### Results for films with (11-20) faces that contain bromine: band gap, electron affinity and surface energy

The table below lists the band gap, electron affinity and surface energy of 9 films with (11-20) faces that contain bromine. All values were calculated with PBE in Quantum ESPRESSO 7.5.

```
crystal             crystal structure   film  band gap (eV)  electron affinity (eV)  surface energy (J/m²)
Hg2PBr(11-20)                     R3m  4.3 Å           2.03                     3.8                  0.015
Cu3Ag2BrCl4(11-20)                R3m  3.9 Å           1.06                     3.8                  0.019
CuAgBr2(11-20)                   P3m1  4.2 Å           1.43                     3.6                  0.040
ZnHgBiBr(11-20)                  P3m1  7.0 Å           0.66                     4.1                  0.065
LiCuHBr(11-20)                    R3m  7.5 Å           2.55                     2.6                  0.086
Na3BrCl2(11-20)                 P-6m2  4.0 Å           4.79                     2.2                  0.150
Sr2IBrCl2(11-20)                  R3m  4.8 Å           4.09                     2.3                  0.158
CsKBr2(11-20)                    R-3m  9.9 Å           3.79                     1.7                  0.172
K5BrCl4(11-20)                   R-3m  4.6 Å           4.25                     1.6                  0.212
```

As a rule, where the surface energy is higher, the electron affinity is smaller. Compare ZnHgBiBr(11-20) with Hg2PBr(11-20): although ZnHgBiBr(11-20) has the higher surface energy, 0.065 J/m² as opposed to 0.015 J/m², its electron affinity (4.1 eV) is larger than that of Hg2PBr(11-20) (3.8 eV).